Calculated net spin moment per atom and band gap of crystals that contain fluorine

The table below lists the net spin moment per atom and band gap of 9 crystals that contain fluorine, as calculated with PBE in CP2K. The mean atomic mass follows from the formula of each crystal and is not among the calculated results.

| crystal | structure | net moment per atom (μB) | mean atomic mass (u) | band gap (eV) |
|---|---|---|---|---|
| KCoF3 | cubic perovskite | 0.001 | 31.01 | 0.00 |
| TiCdH3F3 | Pmmm | 0.047 | 27.54 | 0.00 |
| CuClF | half-Heusler | 0.333 | 39.33 | 0.00 |
| MgCoF4 | Cmmm | 0.500 | 26.54 | 0.78 |
| Li3CuF6 | R-3 | 0.200 | 19.84 | 2.18 |
| Li3CuF6 | Pna2_1 | 0.200 | 19.84 | 2.33 |
| K2CrTlF6 | Fm-3m | 0.300 | 44.86 | 2.45 |
| KMnF3 | cubic perovskite | 0.000 | 30.21 | 2.64 |
| MnClF | half-Heusler | 1.667 | 36.46 | 2.68 |

The largest net spin moment per atom in the table belongs to MnClF, at 1.667 μB, and the smallest to KMnF3, at 0.000 μB. The mean atomic mass and the net spin moment per atom of these crystals do not appear to be related in any clear way.

The band gaps obtained with PBE are, in most cases, smaller than the measured ones.